## Calculated change in volume per atom and distance to the site's neighbours for point defects in crystals that contain germanium

For this part of the report we calculated the change in volume per atom and distance to the site's neighbours of 8 point defects in crystals that contain germanium using SevenNet-0 in SevenNet 0.13.0, and the results are collected in the table.

| crystal | crystal structure | defect | change in volume (%) | mean distance to neighbours (Å) |
|---|---|---|---|---|
| Ge2SiN4 | I-42d | V-doped, cell of 28 atoms | 1.9 | 1.86 |
| SiGeO4 | Pmmm | 16.7% Fe | 1.2 | 1.94 |
| Ti3GeC2 | P6_3/mmc | Sb-doped, cell of 48 atoms | 1.1 | 2.98 |
| GeSn | wurtzite | As-doped, cell of 48 atoms | 0.4 | 2.74 |
| Ge | diamond | 6.25% Al | 0.2 | 2.49 |
| PdPt3Si3Ge | Pm | Al-doped, cell of 32 atoms | 0.1 | 2.69 |
| Si5Ge4Sn3 | P3m1 | As-doped, cell of 36 atoms | 0.0 | 2.46 |
| GeO2 | P3_121 | Mn-doped, cell of 27 atoms | -0.3 | 1.79 |

Comparing the distance to the site's neighbours with the change in volume per atom does not show a clear pattern for these crystals. The largest change in volume per atom we found belongs to V-doped Ge2SiN4, at 1.9 %. The smallest belongs to Mn-doped GeO2, at -0.3 %.